Crystals of space group I4_1md: lattice parameter a and electronic permittivity

The table below lists lattice parameter a and electronic permittivity for 8 crystals of space group I4_1md. All values were calculated with PBEsol in VASP.

```
crystal   a (Å)  electronic relative permittivity
TiSiO4   6.1791                               5.9
MgZnF4   6.6100                               2.3
HfGeO4   6.5422                               4.8
TaAlO4   6.4745                               4.7
Au2BrCl  6.9329                               5.7
Ba2S3    5.8843                               5.6
SnSiO4   6.3815                               4.0
TiSnO4   6.6258                               6.0
```

There is no clear trend between the lattice parameter a and the electronic permittivity here. MgZnF4 (6.6100 Å) and TiSnO4 (6.6258 Å) are close in lattice parameter a. Their electronic permittivity values, 2.3 and 6.0, are well apart. The electronic permittivity of TiSnO4 is the highest in the set (6.0). The electronic permittivity of MgZnF4 is the lowest (2.3).